# Minimum direct gap and formation energy for a set of crystals that contain zinc

We report calculated minimum direct gap and formation energy for 18 crystals that contain zinc. Calculations used PBEsol in GPAW. The mean atomic mass column is obtained from composition alone, not from the calculations.

```
crystal,structure,minimum direct gap (eV),mean atomic mass (u),formation energy (eV/atom)
ZnS,wurtzite,2.2,49,-0.83
MgZnTe2,P6_3mc,1.3,86,-0.59
Na6ZnS4,P6_3mc,2.1,30,-1.07
ZnHgPbTe3,Imm2,0.9,143,-0.17
Zn2Cd2SeS3,Cm,1.2,66,-0.67
Zn5CdSe3S3,Cm,1.4,64,-0.71
ZrZnBr6,R-3,2.1,80,-1.28
Zn2CdTe3,C222,0.4,104,-0.28
ZnSnO3,Pnma,1.3,46,-1.58
MgZn2S3,Pmn2_1,2.3,42,-1.02
MgHf2ZnO6,R3,4.5,54,-2.90
ZnCdHgS3,Imm2,0.6,79,-0.55
ZnCd2Te3,P3m1,0.7,112,-0.37
ZnCu2SiSe3S,P1,0.8,61,-0.44
ZnH8Br2N4,C2/m,4.4,19,-0.44
CdZnS2,Cm,1.4,60,-0.72
Mg2Zn2Te3S,Cm,1.1,74,-0.69
ZnIn2Se4,Aem2,0.9,87,-0.56
```

In most cases the formation energy is lower where the minimum direct gap is larger. Compared with ZnSnO3, ZnH8Br2N4 has a larger minimum direct gap (4.4 eV against 1.3 eV), while its formation energy is higher (-0.44 eV/atom against -1.58 eV/atom). The formation energy ranges from -2.90 eV/atom for MgHf2ZnO6 to -0.17 eV/atom for ZnHgPbTe3.